## Table: mean nearest-neighbour distance, c-axis product of resistivity and mean free path and formation energy for crystals that contain tantalum

We look at 14 crystals that contain tantalum in this table. The columns hold the mean nearest-neighbour distance, c-axis product of resistivity and mean free path and formation energy. Every value was calculated with the unnamed plane-wave code using r2SCAN.

```
crystal,mean nearest-neighbour distance (Å),c-axis product of resistivity and mean free path (×10⁻¹⁶ Ω m²),formation energy (eV/atom)
Ta2CuRu (I4/mmm),2.7576,8.49,-0.09
Ta2Mo3 (I4/mmm),2.7452,9.14,-0.20
Ta2Mo3 (R-3m),2.7379,11.27,-0.18
Ta2VMo3 (P4/mmm),2.7284,7.61,-0.15
TaCuIr2 (P4/mmm),2.6870,29.05,-0.46
TaRhW2 (P4/mmm),2.6730,8.91,0.04
Ta2CuRu (P4mm),2.6515,23.56,-0.15
TaAs (WC type),2.6169,42.65,-0.64
TaWMoAs3 (P3m1),2.5629,10.65,-0.25
Ta2NbCN2 (P3m1),2.2190,121.73,-1.01
Ta2NbC3 (I4/mmm),2.2148,21.53,-0.73
TaWMoN3 (P3m1),2.1817,12.01,-0.61
TaC (P-62m),2.1624,12.60,-0.23
HfTaVN3 (P-6),2.0999,13.73,-1.27
```

A rough rule holds in this set. A larger c-axis product of resistivity and mean free path tends to come with a lower formation energy. Treat it as a tendency only. The trend does not hold for every pair. Compare Ta2CuRu (P4mm) with TaWMoAs3. The c-axis product of resistivity and mean free path of Ta2CuRu (P4mm) is 23.56 ×10⁻¹⁶ Ω m², that of TaWMoAs3 is 10.65 ×10⁻¹⁶ Ω m². But the formation energy of Ta2CuRu (P4mm) is higher, at −0.15 eV/atom against −0.25 eV/atom. Start with the extremes. Ta2NbCN2 has the largest c-axis product of resistivity and mean free path in the table, at 121.73 ×10⁻¹⁶ Ω m². Ta2VMo3 has the smallest, at 7.61 ×10⁻¹⁶ Ω m². In this table, 3 crystals contain carbon. Their mean c-axis product of resistivity and mean free path is 51.95 ×10⁻¹⁶ Ω m². The remaining crystals average 16.10 ×10⁻¹⁶ Ω m².